For 8 films that contain indium, the ionisation energy, minimum direct gap and electron affinity listed here were calculated with PBE, using VASP 6.6.1.

| crystal | crystal structure | film | ionisation energy (eV) | minimum direct gap (eV) | electron affinity (eV) |
|---|---|---|---|---|---|
| Ga2InSb2As(11-20) | P3m1 | 8.8 Å | 4.7 | 0.739 | 3.95 |
| GaInS3(11-20) | R3c | 12.9 Å | 6.3 | 1.444 | 4.89 |
| GaInAsN(11-20) | R3m | 7.4 Å | 4.6 | 0.454 | 4.38 |
| Ga4InP5(100) | Imm2 | 4.0 Å | 5.6 | 1.916 | 3.65 |
| In4SbAsP2(11-20) | – | 9 Å, As at the surface | 5.0 | 0.827 | 4.16 |
| InB2Sb3(100) | Imm2 | 3.9 Å | 4.8 | 1.081 | 3.82 |
| AlIn4As5(010) | Cm | 8.6 Å | 5.0 | 0.958 | 4.04 |
| Sc2Al2InN5(110) | C2/m | 11.7 Å | 3.5 | 0.674 | 2.82 |

Crystals with a higher ionisation energy mostly have a larger minimum direct gap as well. One exception is In4SbAsP2(11-20): its ionisation energy is higher than that of InB2Sb3(100) (5.0 eV against 4.8 eV), yet its minimum direct gap, 0.827 eV, is smaller than that of InB2Sb3(100), 1.081 eV. Averaged over the 4 crystals that contain gallium, the ionisation energy comes to 5.3 eV, while the others average 4.6 eV.